For 18 crystals of three elements, the volume per atom and density were calculated with PBE using the unnamed plane-wave code. The results are collected in the following table. The mean atomic mass listed in the table is not a result of the calculations but follows directly from the chemical formula.

```
crystal,mean atomic mass (u),volume per atom (Å³),density (g/cm³)
GaPd3Pb2 (R-3m),133.90,19.48,11.417
NiAgW2 (Pmmm),133.56,15.04,14.748
SmHfSi (I4/mmm),118.98,23.88,8.274
Pr2Co2I (P6_3/mmc),105.32,24.56,7.121
Ag8SnSe6 (Pmn2_1),97.03,24.05,6.699
SiGe5Sn4 (Imm2),86.61,28.37,5.070
Y2BiO2 (I4/mmm),83.76,20.52,6.779
LaLuO3 (R-3c),72.38,15.08,7.970
Ni2CuGe2 (Pmma),65.24,13.34,8.123
AlBAs2 (R3m),46.91,18.65,4.177
CoNiSi4 (P4/nmm),38.33,13.02,4.886
CaZrO3 (cubic perovskite),35.86,14.15,4.208
MgZn2O3 (P-3m1),33.84,9.97,5.635
TiV3O8 (Cm),27.39,11.62,3.915
Na5LiS6 (Amm2),26.19,22.04,1.973
FeHO2 (C2/c),22.21,8.90,4.142
TiSi4C5 (R3m),22.03,11.02,3.318
NaLi3F4 (Pm-3m),14.98,9.84,2.528
```

As a rule, the crystals whose volume per atom is larger are also those whose mean atomic mass is higher. The tendency is not without exceptions. One departure from the trend concerns Na5LiS6 and Ni2CuGe2. With a volume per atom of 22.04 Å³, Na5LiS6 lies above Ni2CuGe2 at 13.34 Å³, but its mean atomic mass, 26.19 u, is lower than that of Ni2CuGe2, 65.24 u.